We calculated the entropy at 298 K, longitudinal speed of sound and band gap of 6 crystals of three elements with PBEsol, using Quantum ESPRESSO. The results are collected in the table.

| crystal | entropy at 298 K (J/(K·mol of atoms)) | longitudinal speed of sound (km/s) | band gap (eV) |
|---|---|---|---|
| Ni3IrSi8 (Pm-3m) | 22.0 | 6.59 | 0.00 |
| Al2RhIr (P4/mmm) | 26.1 | 5.80 | 0.00 |
| BaSr3O4 (Pm-3m) | 30.8 | 5.43 | 2.33 |
| ZrZnCu2 (Heusler) | 35.7 | 5.03 | 0.00 |
| Sr2SeS (P4/mmm) | 37.5 | 4.65 | 2.14 |
| CsLiSe (P4/nmm) | 40.1 | 2.95 | 2.40 |

Crystals with a higher entropy at 298 K mostly had a larger band gap as well, though not in every case. An exception to this was found in ZrZnCu2 compared with BaSr3O4: 35.7 J/(K·mol of atoms) against 30.8 J/(K·mol of atoms) for the entropy at 298 K, which is higher for ZrZnCu2, but 0.00 eV against 2.33 eV for the band gap, which is smaller for ZrZnCu2.